## Computed maximum atomic spin moment and gap between filled and empty levels for point defects in crystals that contain sulfur

For 7 point defects in crystals that contain sulfur, the maximum atomic spin moment and gap between filled and empty levels have been calculated with optB88-vdW, using SIESTA 5.4.2. The results are collected in the table below. Structural relaxation had been carried out in advance with PBE, and the resulting geometries were used as given.

| crystal | crystal structure | defect | max. spin moment of an atom (μB) | gap between filled and empty levels (eV) |
|---|---|---|---|---|
| KCrS2 | R-3m | S interstitial, cell of 29 atoms | 2.94 | 1.2 |
| BaSeS | Cc | As-doped, cell of 24 atoms | 0.48 | 0.2 |
| Cr2CdS4 | spinel | Au-doped, cell of 28 atoms | 3.02 | 0.0 |
| Sn2SeS3 | R-3m | As-doped, cell of 24 atoms | 0.39 | 0.0 |
| LiAl5S8 | F-43m | Al vacancy (6-fold site), cell of 27 atoms | 0.43 | 0.3 |
| MnS | R-3m | Fe-doped, cell of 28 atoms | 4.26 | 0.0 |
| CdS | I-4m2 | 6.25% Mn, +2% biaxial strain in the (001) plane | 4.49 | 0.7 |

The data do not show any evident connection between the maximum atomic spin moment and the gap between filled and empty levels.